## Table of calculated volume per atom, formation energy and density for crystals that contain hafnium

For 14 crystals that contain hafnium, the volume per atom, formation energy and density given in the table were obtained from PBE calculations performed with the unnamed code. The column of mean atomic masses is derived from the formulas and is not a result of the calculations.

<table>
<tr><th>crystal</th><th>structure</th><th>volume per atom (Å³)</th><th>formation energy (eV/atom)</th><th>density (g/cm³)</th><th>mean atomic mass (u)</th></tr>
<tr><td>HfTiNb3Ru5</td><td>Pm</td><td>15.9</td><td>-0.427</td><td>10.54</td><td>101.0</td></tr>
<tr><td>ZrHf4Ta3Si8</td><td>Pmm2</td><td>17.0</td><td>-0.367</td><td>9.58</td><td>98.3</td></tr>
<tr><td>HfC</td><td>rock salt</td><td>12.6</td><td>-0.986</td><td>12.58</td><td>95.3</td></tr>
<tr><td>ZrHf3P3C</td><td>Amm2</td><td>16.8</td><td>-1.151</td><td>9.04</td><td>91.5</td></tr>
<tr><td>HfSiSnC</td><td>P3m1</td><td>19.1</td><td>0.593</td><td>7.33</td><td>84.3</td></tr>
<tr><td>Zr3HfSi3Ge</td><td>Pm</td><td>17.9</td><td>-0.874</td><td>7.06</td><td>76.1</td></tr>
<tr><td>HfTi2TaSi4</td><td>Pmm2</td><td>15.9</td><td>-0.418</td><td>7.43</td><td>70.9</td></tr>
<tr><td>Zr3Hf3N8</td><td>Imm2</td><td>13.6</td><td>-1.533</td><td>8.05</td><td>65.8</td></tr>
<tr><td>ZrHfTa2O8</td><td>Pmmm</td><td>12.5</td><td>-2.933</td><td>8.40</td><td>63.3</td></tr>
<tr><td>Zr3HfCN3</td><td>Amm2</td><td>12.3</td><td>-1.557</td><td>8.56</td><td>63.3</td></tr>
<tr><td>Sr2HfRuO6</td><td>I4/m</td><td>13.2</td><td>-2.552</td><td>6.95</td><td>55.1</td></tr>
<tr><td>HfTi2VSi4</td><td>Pmmm</td><td>15.0</td><td>-0.421</td><td>6.04</td><td>54.7</td></tr>
<tr><td>ZrHfTi2O8</td><td>I-4</td><td>10.9</td><td>-3.217</td><td>6.24</td><td>41.1</td></tr>
<tr><td>HfTi4V2N7</td><td>R3m</td><td>9.7</td><td>-1.464</td><td>7.00</td><td>40.7</td></tr>
</table>

- The density is highest for HfC (12.58 g/cm³) and lowest for HfTi2VSi4 (6.04 g/cm³).
- A higher mean atomic mass is mostly found in crystals whose density is also higher.
- This trend does not hold for every pair, however. Of Zr3HfCN3 and HfSiSnC, Zr3HfCN3 has the higher density (8.56 g/cm³ against 7.33 g/cm³), yet its mean atomic mass (63.3 u) is lower than that of HfSiSnC (84.3 u).
- The atoms of HfSiSnC take up more room than those of Zr3HfCN3 (19.1 Å³ against 12.3 Å³ per atom), and this outweighs their greater mass, so that HfSiSnC is the less dense of the two.
- For the 4 crystals that contain carbon, the mean density amounts to 9.38 g/cm³, whereas the other crystals have a mean of 7.73 g/cm³.